For 14 crystals that contain antimony, formation energy and density were calculated with optB88-vdW in CP2K and are tabulated below. Whether every one of these crystals can be made is not shown by such calculations. Some exist only on paper.

| crystal | structure | formation energy (eV/atom) | density (g/cm³) |
|---|---|---|---|
| GeSnSb2Te5 | R3m | -0.146 | 5.8 |
| NbSbCl8 | Cmmm | -1.165 | 3.0 |
| Y4Sb2S3 | P-6m2 | -1.727 | 4.6 |
| AlIn2Sb2As | I-4m2 | -0.195 | 4.9 |
| GaBSbAs | R3m | 0.222 | 5.4 |
| AlGa4Sb3As2 | Imm2 | -0.252 | 4.9 |
| Sb2TeSe | P3m1 | -0.154 | 5.9 |
| Al6GaSbAs6 | R3m | -0.529 | 3.9 |
| In6BiSb5 | P-4m2 | -0.075 | 5.5 |
| Bi3SbSe4S2 | Cm | -0.399 | 6.5 |
| Ba3SrBiSb | Imm2 | -0.904 | 5.2 |
| Tl6BiSb5 | P-4m2 | 0.200 | 7.0 |
| GeSb2Te4 | I-4m2 | 0.012 | 5.8 |
| AlGa4Sb5 | R3m | -0.188 | 5.0 |

Where the formation energy is higher, the density is usually higher too. Compared with Bi3SbSe4S2, GaBSbAs has a higher formation energy (0.222 eV/atom, -0.399 eV/atom) and still a lower density (5.4 g/cm³, 6.5 g/cm³).

Compared with Ba3SrBiSb, AlIn2Sb2As too has a higher formation energy (-0.195 eV/atom to -0.904 eV/atom) and yet a lower density (4.9 g/cm³ to 5.2 g/cm³). GaBSbAs shows the highest formation energy here (0.222 eV/atom), while Y4Sb2S3 shows the lowest (-1.727 eV/atom).